Density, lattice parameter a and formation energy of crystals of space group Pmm2 that contain ruthenium

Calculated data: density, lattice parameter a and formation energy of 11 crystals of space group Pmm2 that contain ruthenium. Method: PET-OMAD-S. Program: UPET.

| crystal | density (g/cm³) | a (Å) | formation energy (eV/atom) |
|---|---|---|---|
| TiRuMo2CN | 8.68 | 4.1941 | −0.3868 |
| TiNbAl4CuRu | 5.79 | 3.5953 | −0.3138 |
| TiTaNbRu3 | 11.52 | 3.0662 | −0.4107 |
| NbRuN2 | 8.58 | 2.8335 | −0.3874 |
| Al8CuRuMo2 | 4.52 | 2.7838 | −0.1098 |
| PtRuW2 | 18.66 | 2.7580 | −0.1273 |
| PtRu3 | 15.09 | 2.7098 | 0.0587 |
| AgIrRu2 | 14.63 | 2.7098 | 0.4100 |
| Pt3Ru5 | 16.25 | 2.7084 | 0.0618 |
| IrRu3 | 15.26 | 2.6980 | −0.0309 |
| CuRu3 | 11.76 | 2.6554 | 0.2378 |

AgIrRu2 has the highest formation energy in the table, 0.4100 eV/atom. TiTaNbRu3 has the lowest formation energy, −0.4107 eV/atom. A larger lattice parameter a mostly goes with a lower formation energy in this table.

Compare AgIrRu2 with IrRu3. AgIrRu2 has the larger lattice parameter a (2.7098 Å against 2.6980 Å), but its formation energy is higher (0.4100 eV/atom against −0.0309 eV/atom). A further case runs against the trend. TiRuMo2CN has a larger lattice parameter a than TiTaNbRu3 (4.1941 Å and 3.0662 Å). Even so, the formation energy of TiRuMo2CN is higher than that of TiTaNbRu3 (−0.3868 eV/atom and −0.4107 eV/atom). Split the table by whether the crystals contain niobium. The 3 that do have a mean formation energy of −0.3706 eV/atom. The others average 0.0142 eV/atom. Compare AgIrRu2 with IrRu3. Lattice parameter a: 2.7098 Å and 2.6980 Å, nearly the same. Formation energy: 0.4100 eV/atom and −0.0309 eV/atom, clearly different.